# Computed minimum optical phonon frequency, Fermi velocity and band gap for a set of crystals of three elements

The minimum optical phonon frequency, Fermi velocity and band gap in this table belong to 19 crystals of three elements and result from calculations with r2SCAN in the unnamed plane-wave code.

| crystal | structure | min. optical phonon at Γ (cm⁻¹) | mean Fermi velocity (×10⁵ m/s) | band gap (eV) |
|---|---|---|---|---|
| NbAlW | P-6m2 | -226 | 4.561 | 0.000 |
| AgPt2Ru | P3m1 | 38 | 3.293 | 0.000 |
| La2CuAg | P4/mmm | 62 | 4.211 | 0.000 |
| ZnAgPt2 | P4/mmm | 69 | 10.016 | 0.000 |
| AlCoAg2 | P4/mmm | 87 | 3.331 | 0.000 |
| Mg2AgPd | P4/mmm | 99 | 10.051 | 0.000 |
| FeNiPt2 | P4/mmm | 102 | 4.462 | 0.000 |
| NiCuRu | P3m1 | 111 | 3.269 | 0.000 |
| Ta2SiGe | Pmm2 | 127 | 7.258 | 0.000 |
| AlCu2W | P4/mmm | 131 | 7.355 | 0.000 |
| Ni2AuSn | Heusler | 132 | 7.189 | 0.000 |
| Ni2AgSn | Heusler | 145 | 6.665 | 0.000 |
| AlRu2W | Heusler | 148 | 2.515 | 0.000 |
| AlGaNi2 | Heusler | 165 | 7.420 | 0.000 |
| TaWMo2 | F-43m | 188 | 7.588 | 0.000 |
| HfVB2 | P4/mmm | 192 | 6.643 | 0.000 |
| MnRu2Ge | Heusler | 193 | 3.390 | 0.000 |
| ZrVB2 | P4/mmm | 208 | 6.607 | 0.000 |
| TiVC2 | P-6m2 | 324 | 4.415 | 0.000 |

The minimum optical phonon frequency and the Fermi velocity show no clear relation in this table. The minimum optical phonon frequency is highest for TiVC2, at 324 cm⁻¹, and lowest for NbAlW, at -226 cm⁻¹.

The table reports imaginary phonon frequencies with a minus sign. When a mode has an imaginary frequency, the structure is not stable as given.